Maximum shift of a host atom and maximum gap near the Fermi level: results for point defects in crystals that contain vanadium

Here are the calculated maximum shift of a host atom and maximum gap near the Fermi level of 13 point defects in crystals that contain vanadium. Method: PBE, run in VASP.

| crystal | crystal structure | defect | max. shift of a host atom (Å) | max. gap near the Fermi level (eV) |
|---|---|---|---|---|
| VF2 | P4_2/mnm | C interstitial, cell of 25 atoms | 1.899 | 0.5 |
| Cs3ScV2O8 | P-3m1 | O vacancy (4-fold site), cell of 27 atoms | 0.621 | 2.6 |
| VBi2AsO8 | I-4 | V-on-Bi antisite (site 2 of 2), cell of 24 atoms | 0.188 | 1.1 |
| Mg2VBiO6 | Pnma | V vacancy, cell of 39 atoms | 1.362 | 0.6 |
| Hf2VAlO8 | I-4 | V-on-Hf antisite (site 1 of 2), cell of 24 atoms | 0.210 | 1.2 |
| Ta2VO6 | P4_2/mnm | V vacancy, cell of 35 atoms | 0.153 | 1.5 |
| Ti3VO8 | Pm | Ti vacancy (site 1 of 3), cell of 23 atoms | 0.888 | 1.1 |
| VCoSi | half-Heusler | Co-on-V antisite, cell of 24 atoms | 0.016 | 0.2 |
| Li3VO4 | Pmn2_1 | Li-on-V antisite, cell of 32 atoms | 1.586 | 2.3 |
| V2O5 | Pnma | V vacancy (5-fold site), cell of 27 atoms | 1.557 | 1.0 |
| LuVO4 | I4_1/a | V vacancy, cell of 23 atoms | 0.285 | 1.2 |
| NbVO5 | Cm | V interstitial, cell of 29 atoms | 0.532 | 1.5 |
| MgV2O6 | C2/m | O vacancy (5-fold site), cell of 26 atoms | 0.369 | 1.6 |

The maximum gap near the Fermi level and the maximum shift of a host atom show no clear relation in this table. In maximum shift of a host atom, the Co-on-V antisite in VCoSi sits at the bottom with 0.016 Å. The C interstitial in VF2 sits at the top with 1.899 Å.